# Table of Fermi velocity and density of states near the Fermi level for crystals of two elements

10 crystals of two elements were calculated with MS-B86bl in VASP. The table gives their Fermi velocity and density of states near the Fermi level. The mean atomic mass is not a calculated result. It follows from the formula.

```
crystal     structure  mean Fermi velocity (×10⁵ m/s)  mean atomic mass (u)  DOS within 0.2 eV of the Fermi level (states/eV per atom)
Zr3Sn          I4/mmm                            3.28                  98.1                                                       0.98
NbB              Cmcm                            6.00                  51.9                                                       0.23
Zn2Si    antifluorite                           10.24                  52.9                                                       0.21
Zn2Sn    antifluorite                           11.48                  83.2                                                       0.27
Zr3In          I4/mmm                            3.13                  97.1                                                       0.91
CdTe        rock salt                            5.60                 120.0                                                       0.46
VRu3       Cu3Au type                            4.50                  88.5                                                       1.13
Zn2Ge    antifluorite                           10.56                  67.8                                                       0.21
TaFe3      Cu3Au type                            3.70                  87.1                                                       0.62
VMn3       Cu3Au type                            3.59                  53.9                                                       1.37
```

Mean density of states near the Fermi level: 0.23 states/eV per atom for the 3 entries that contain zinc, 0.81 states/eV per atom for the rest. As a rule, the entries with higher densities of states near the Fermi level show lower Fermi velocities. Counterexample: Zn2Sn, density of states near the Fermi level 0.27 states/eV per atom, Fermi velocity 11.48 ×10⁵ m/s, against Zn2Si, density of states near the Fermi level 0.21 states/eV per atom, Fermi velocity 10.24 ×10⁵ m/s. The density of states near the Fermi level is higher for Zn2Sn, the Fermi velocity higher.